## Calculated Poisson's ratio and elastic constant C11 of crystals that contain zinc

We calculated the Poisson's ratio and elastic constant C11 of 15 crystals that contain zinc. The method was PBEsol, and the program was VASP. The results are in the table.

| crystal | Poisson's ratio | C11 (GPa) |
|---|---|---|
| ZnSO4 (I-4) | 0.26 | 33.8 |
| Mg4ZnHgAs4 (P3m1) | 0.31 | 104.1 |
| MgZnSe2 (I-42d) | 0.34 | 73.1 |
| Ac2ZnPb (Heusler) | 0.35 | 58.8 |
| ZnPbP2 (P-4m2) | 0.28 | 113.5 |
| Y2ZnS4 (spinel) | 0.32 | 105.2 |
| ZnTe (zinc blende) | 0.29 | 72.1 |
| MgZnCdSe3 (P3m1) | 0.35 | 80.6 |
| LiZn2Rh (Heusler) | 0.35 | 135.2 |
| ScZn2Ni (Heusler) | 0.39 | 124.0 |
| Sr2ZnN2 (I4/mmm) | 0.28 | 126.7 |
| Zn3HgSeS3 (P3m1) | 0.33 | 100.5 |
| MgZnSe2 (P3m1) | 0.34 | 82.5 |
| Zn2CdSeS2 (I-4m2) | 0.34 | 109.8 |
| Hf4Zn3SnO12 (Im-3) | 0.31 | 365.9 |

Knowing the elastic constant C11 did not help to predict the Poisson's ratio here. The two were not clearly related. The highest Poisson's ratio belonged to ScZn2Ni. It came to 0.39. The lowest belonged to ZnSO4, at 0.26.